Here are 10 films with (100) faces, and for each one we've got the density of states near the Fermi level and work function, computed with BLYP using SIESTA 5.4.2. All structures had already been relaxed with PBE before these calculations.

| crystal | crystal structure | film | DOS within 0.2 eV of the Fermi level (states/eV per atom) | work function (eV) |
|---|---|---|---|---|
| Sr2CuO3(100) | Immm | 7.1 Å | 0.170 | 0.918 |
| YTiSi(100) | P4/nmm | 6.1 Å | 1.172 | 2.636 |
| ZnAl2Ni(100) | P2_1/m | 12.4 Å | 0.371 | 3.397 |
| WMo4(100) | C2/m | 19.4 Å | 0.718 | 3.467 |
| TiNiSiGe(100) | Pmn2_1 | 5.8 Å | 0.773 | 3.925 |
| Ni2Pd(100) | Immm | 4.0 Å | 1.676 | 3.936 |
| WMoSi2Ge2(100) | C2/m | 4.0 Å | 1.064 | 4.066 |
| Co2NiSi6(100) | Immm | 3.8 Å | 0.520 | 4.174 |
| CuAu2Pt3(100) | C2/m | 17.3 Å | 0.587 | 4.911 |
| IrWO4(100) | Cmmm | 9.9 Å | 0.606 | 5.199 |

Between density of states near the Fermi level and work function there's no clear relation in this table.